# Band gaps of crystals of two elements, calculated values

Using VASP at the G0W0@HSE06 level, I obtained the band gaps of 9 crystals of two elements, as listed below. I did not relax the structures again, as this had been done beforehand with r2SCAN+D3(BJ). I obtained the mean atomic mass from the formula of each crystal, not from the calculations.

\begin{tabular}{lrrr}
\hline
crystal & structure & mean atomic mass (u) & band gap (eV) \\
\hline
SO2 & Aea2 & 21 & 6.9 \\
CS2 & rutile & 25 & 5.7 \\
SeO2 & Aea2 & 37 & 4.0 \\
ZrS2 & CdI2 type & 52 & 1.9 \\
Se2C & rutile & 57 & 4.5 \\
MoSe2 & P6\_3/mmc & 85 & 1.3 \\
PtS2 & CdI2 type & 86 & 1.5 \\
Te2C & rutile & 89 & 2.5 \\
SnSe2 & CdI2 type & 92 & 1.5 \\
\hline
\end{tabular}

In most cases, the crystal with the higher mean atomic mass has the smaller band gap. One counterexample is Te2C compared with MoSe2. Its mean atomic mass is higher (89 u versus 85 u), while its band gap is larger (2.5 eV versus 1.3 eV). In this table SO2 has the largest band gap, 6.9 eV, and MoSe2 the smallest, 1.3 eV.